Results for crystals that contain niobium: minimum direct gaps

The table lists the minimum direct gaps of 10 crystals that contain niobium, which we calculate with optB86b-vdW in VASP. Before these calculations, we relax the crystal structures with PBEsol. Unlike the other columns, the mean atomic mass results from the formula alone.

| crystal | minimum direct gap (eV) | mean atomic mass (u) |
|---|---|---|
| ScNbPb2O6 (P4/mmm) | 1.4 | 64.83 |
| LuNbO4 (P-4m2) | 2.0 | 55.31 |
| NbInO4 (P2/c) | 3.4 | 45.29 |
| K2TaNbO6 (Pm) | 2.3 | 44.80 |
| YNbO4 (P2/c) | 3.7 | 40.97 |
| Sr2ScNbO6 (P4/mmm) | 0.8 | 40.91 |
| Sr2NbAlO6 (P4/mmm) | 1.1 | 39.11 |
| K2NbSbO6 (Pmm2) | 1.6 | 38.89 |
| LiNbO2 (P6_3/mmc) | 1.7 | 32.96 |
| K2NbVO6 (Pm) | 1.8 | 31.80 |

In this table the minimum direct gap and the mean atomic mass show no clear relation. The largest value of the minimum direct gap belongs to YNbO4 (3.7 eV) and the smallest to Sr2ScNbO6 (0.8 eV).